# Density and band gap in a set of crystals of two elements

The table below gives the density and band gap of 9 crystals of two elements, calculated with r2SCAN in the unnamed code. The column for mean atomic mass follows from each formula alone and is independent of the calculations.

```
crystal          density (g/cm³)  band gap (eV)  mean atomic mass (u)
SnTe (P6_3/mmc)            5.065           0.51                   123
GaAs (P4/mmm)              6.447           0.00                    72
AlCu3 (Pmmn)               7.500           0.00                    54
SnF3 (Fm-3m)               3.539           3.39                    44
TiSi3 (Cmmm)               3.895           0.00                    33
MgSi (P4/mmm)              2.506           0.00                    26
SiO2 (Fddd)                2.437           6.40                    20
BN (rock salt)             3.872           1.37                    12
MgH2 (rutile)              1.450           4.42                     9
```

Crystals with a higher density tend, on the whole, to have a higher mean atomic mass as well. AlCu3 and SnTe illustrate an exception: the density of AlCu3 (7.500 g/cm³) is higher than that of SnTe (5.065 g/cm³), but the mean atomic mass of AlCu3 (54 u) is lower than that of SnTe (123 u).

Although its atoms are heavier, SnTe is the less dense of the two because they take up more room, 40.375 Å³ per atom against 12.045 Å³ for AlCu3. Likewise, BN has a higher density than MgSi (3.872 g/cm³ and 2.506 g/cm³ respectively), whereas its mean atomic mass, at 12 u, is lower than that of MgSi, at 26 u. The less dense crystal is MgSi, even though its atoms are heavier than those of BN. This is because they take up more space (17.355 Å³ per atom, compared with 5.321 Å³).